We calculated the band gaps of 9 crystals that contain tin with HSEsol, running the calculations in VASP 6.6.1. The table gathers the results. Before these calculations, the crystal structures had been relaxed with a different method, r2SCAN. Unlike the other values, the mean atomic mass is simply worked out from the formula of each crystal.

```
crystal       structure  mean atomic mass (u)  band gap (eV)
Y4HfTi2SnO14       C2/m                  44.2          4.621
MgSn2TeO6         Fm-3m                  48.5          3.179
Sn3Te2Se           C2/m                 115.1          0.000
SnSeS                C2                  76.6          1.204
TiGe2SnO6         Fm-3m                  40.8          3.039
MgAg2SnSe4        I-42m                  84.3          0.915
Sn2Pb3S5           C2/m                 101.9          0.290
MgAl2SnO6           R32                  29.3          3.220
SnO2             C222_1                  50.2          3.837
```

For band gap, the table runs from 0.000 eV for Sn3Te2Se up to 4.621 eV for Y4HfTi2SnO14. Sort the rows by mean atomic mass and the band gap mostly drops as you go, so a higher mean atomic mass usually means a smaller band gap. The trend breaks for SnO2 and TiGe2SnO6: SnO2 has a higher mean atomic mass (50.2 u, against 40.8 u for TiGe2SnO6), but the band gap of SnO2 is larger, at 3.837 eV against 3.039 eV. The same kind of deviation appears for Y4HfTi2SnO14 and MgAl2SnO6. Although Y4HfTi2SnO14 has the higher mean atomic mass of the two (44.2 u versus 29.3 u), its band gap is larger: 4.621 eV for Y4HfTi2SnO14 and 3.220 eV for MgAl2SnO6.